Calculations with r2SCAN in VASP 6.6.1 supplied the band gap and effective electron mass shown here for 13 crystals of four elements. All crystal structures had been relaxed with PBEsol before these calculations. Values of mean atomic mass follow from the formula alone.

| crystal | structure | mean atomic mass (u) | band gap (eV) | electron mass (mₑ) |
|---|---|---|---|---|
| AlIn6As3P4 | R3m | 76 | 0.70 | 0.064 |
| ZnCdSeS | Pmm2 | 72 | 1.52 | 0.142 |
| ZnPb4Te3S2 | C2/m | 134 | 0.30 | 0.198 |
| NaNbSO2 | P4/mmm | 36 | 1.23 | 0.288 |
| Cs3BiSbBr9 | P3m1 | 103 | 2.43 | 0.384 |
| YAlSi2O7 | C2 | 26 | 5.63 | 0.505 |
| In2Au2S3O3 | C2 | 77 | 0.70 | 0.513 |
| ZrSi2GeO8 | Cmm2 | 29 | 3.12 | 0.541 |
| Zr2SiGeO8 | Pm | 34 | 2.97 | 0.558 |
| CaCd2C3N6 | C2/m | 32 | 3.09 | 0.670 |
| LaLu2YO6 | P4/mmm | 67 | 2.50 | 0.701 |
| Sr2HfTiO6 | P4mm | 50 | 3.10 | 0.702 |
| MgScSe2I | P2/m | 71 | 1.38 | 0.851 |

YAlSi2O7 has the largest band gap in the table, at 5.63 eV, and ZnPb4Te3S2 the smallest, at 0.30 eV. Across the table, mean atomic mass mostly falls as band gap increases, so a larger band gap tends to mean a lower mean atomic mass. Consider Cs3BiSbBr9 and NaNbSO2. Although the band gap of Cs3BiSbBr9 is larger (2.43 eV against 1.23 eV), its mean atomic mass is higher: 103 u against 36 u. The comparison of Sr2HfTiO6 with Zr2SiGeO8 runs against the tendency too: band gap is 3.10 eV for Sr2HfTiO6 and 2.97 eV for Zr2SiGeO8, so Sr2HfTiO6 has the larger band gap, but mean atomic mass is 50 u for Sr2HfTiO6 and 34 u for Zr2SiGeO8, which makes it higher for Sr2HfTiO6.